# Computed effective hole mass, minimum direct gap and elastic constant C11 for crystals that contain nitrogen

We calculated the effective hole mass, minimum direct gap and elastic constant C11 of 6 crystals that contain nitrogen with PBE+D3(BJ), running the calculations in VASP. The table gathers the results.

| crystal | hole mass (mₑ) | minimum direct gap (eV) | C11 (GPa) |
|---|---|---|---|
| Zr2BrN2Cl (R3m) | 0.983 | 2.090 | 168 |
| LiAsNF (R3m) | 1.460 | 2.413 | 155 |
| ZnSiN2 (P3m1) | 0.633 | 0.733 | 314 |
| ZnSiN2 (R3m) | 0.572 | 0.694 | 327 |
| ZrHfI2N2 (R3m) | 0.625 | 1.945 | 168 |
| Hf2BrN2Cl (R3m) | 1.108 | 2.464 | 183 |

A crystal with a higher elastic constant C11 will, more often than not, have a smaller effective hole mass. The trend breaks for Hf2BrN2Cl and ZrHfI2N2: Hf2BrN2Cl has a higher elastic constant C11 (183 GPa, against 168 GPa for ZrHfI2N2), but the effective hole mass of Hf2BrN2Cl is larger, at 1.108 mₑ against 0.625 mₑ. Calculations like these do not tell us whether all of these crystals can actually be made. Some of them exist only on paper.